A table of formation energy, mean nearest-neighbour distance and density for crystals of three elements

I calculated the formation energy, mean nearest-neighbour distance and density of 13 crystals of three elements with rev-vdW-DF2, using VASP 6.6.1, and the values are collected below. The mean atomic mass requires no calculation beyond the formula itself.

```
crystal           mean atomic mass (u)  formation energy (eV/atom)  mean nearest-neighbour distance (Å)  density (g/cm³)
Mg2ZnO3 (P4/mmm)                 27.00                       -2.05                                1.997              2.9
Ti4Se5S3 (P3m1)                  56.88                       -1.28                                2.485              4.6
Fe2Ge2O5 (P-3m1)                 37.44                       -1.01                                1.992              5.1
CdFeCl4 (C2/m)                   51.68                       -1.00                                2.506              3.8
Ti2TeSe3 (P3m1)                  76.71                       -0.92                                2.608              5.5
MgPbS2 (Cm)                      73.91                       -0.90                                2.548              5.1
Ni3CuO4 (I4/mmm)                 37.95                       -0.68                                2.007              6.9
PbSnS3 (R3m)                     84.42                       -0.47                                2.656              5.7
CrSiSe3 (R-3)                    63.40                       -0.44                                2.355              4.8
PdBi2S6 (C2/m)                   79.64                       -0.31                                2.371              5.6
Mo4Te7Se (P3m1)                 113.00                       -0.30                                2.702              7.6
CdPbSe2 (P-6m2)                 119.39                       -0.29                                2.726              5.7
Sn2Te3S (Cm)                    108.71                       -0.17                                2.825              6.2
```

Crystals with a higher formation energy mostly have a higher mean atomic mass as well. One exception is Ni3CuO4: its formation energy is higher than that of Ti4Se5S3 (-0.68 eV/atom against -1.28 eV/atom), yet its mean atomic mass is lower (37.95 u against 56.88 u). I also see the tendency broken for CrSiSe3 against Ti2TeSe3. With -0.44 eV/atom, CrSiSe3 has a higher formation energy than Ti2TeSe3 (-0.92 eV/atom), while its mean atomic mass (63.40 u) is lower than that of Ti2TeSe3 (76.71 u).